Listed below are the band gap and lattice parameter b of 10 crystals of space group Pmm2 that contain chlorine, as obtained from calculations at the PBE+D3(BJ) level with GPAW.

| crystal | band gap (eV) | b (Å) |
|---|---|---|
| ZrTiN2Cl2 | 1.0 | 4.0211 |
| TiCdCl2O2 | 2.1 | 3.7571 |
| ZrMoPCl | 0.0 | 3.4424 |
| SiGeSb2Cl2 | 0.0 | 3.9605 |
| CaTiCl2O2 | 1.5 | 3.8409 |
| SiGeBi2Cl2 | 0.0 | 4.0702 |
| SiGeP2Cl2 | 0.0 | 3.5766 |
| TiZnCl2O2 | 2.2 | 3.7200 |
| HfTiN2Cl2 | 1.0 | 4.0418 |
| TiSnN2Cl2 | 1.4 | 3.9765 |

The data do not indicate a systematic dependence of the lattice parameter b on the band gap.